### Computed band gaps of crystals of three elements

Below are 7 crystals of three elements with their band gaps. The values were calculated with WC, using Quantum ESPRESSO. Before these calculations, the structures were relaxed with HSE06, a different method. The mean atomic mass column comes from the formula, not from the calculations.

```
crystal,structure,band gap (eV),mean atomic mass (u)
MgSiO3,Cmcm,5.126,20.08
MgVO2,C2/m,0.226,26.81
Hf2CN4,P-3m1,2.468,60.72
AlAgSe2,R-3m,0.795,73.20
MgCdSe2,P-4m2,1.318,73.66
MgCd3Se4,P-43m,0.874,84.68
CsPbBr3,cubic perovskite,1.572,115.96
```

MgSiO3 has the largest band gap in the table (5.126 eV). The smallest band gap belongs to MgVO2 (0.226 eV). The band gap does not follow the mean atomic mass in any clear way in this set.